Crystals of space group P-6m2: volume per atom and elastic constant C11

For 11 crystals of space group P-6m2 we give the volume per atom and elastic constant C11. All values were computed with PET-OMAD-S+D3(BJ) using UPET 0.3.1.

\begin{tabular}{lrr}
\hline
crystal & volume per atom (Å³) & C11 (GPa) \\
\hline
AlGa3B4P4N4 & 13.957 & 438.1 \\
AlBAsN & 14.733 & 394.2 \\
GaBAsN & 15.315 & 376.3 \\
AlB5P6 & 16.424 & 327.8 \\
WMo3S8 & 16.336 & 247.2 \\
WMoSe2S2 & 17.480 & 228.9 \\
WMoTe2S2 & 19.335 & 193.5 \\
NaTaSeS & 17.727 & 163.8 \\
NaVSeS & 16.377 & 154.1 \\
Al2SeS & 21.839 & 100.6 \\
Ca2BrCl3 & 33.089 & 34.4 \\
\hline
\end{tabular}

- On the whole, the elastic constant C11 is lower where the volume per atom is larger.
- The tendency does not hold for WMoSe2S2 and NaVSeS. Although WMoSe2S2 has the larger volume per atom of the two (17.480 Å³, 16.377 Å³), its elastic constant C11 of 228.9 GPa is higher than the 154.1 GPa of NaVSeS.
- A similar volume per atom need not mean a similar elastic constant C11: AlB5P6 and NaVSeS have volumes per atom of 16.424 Å³ and 16.377 Å³ but elastic constants C11 of 327.8 GPa and 154.1 GPa.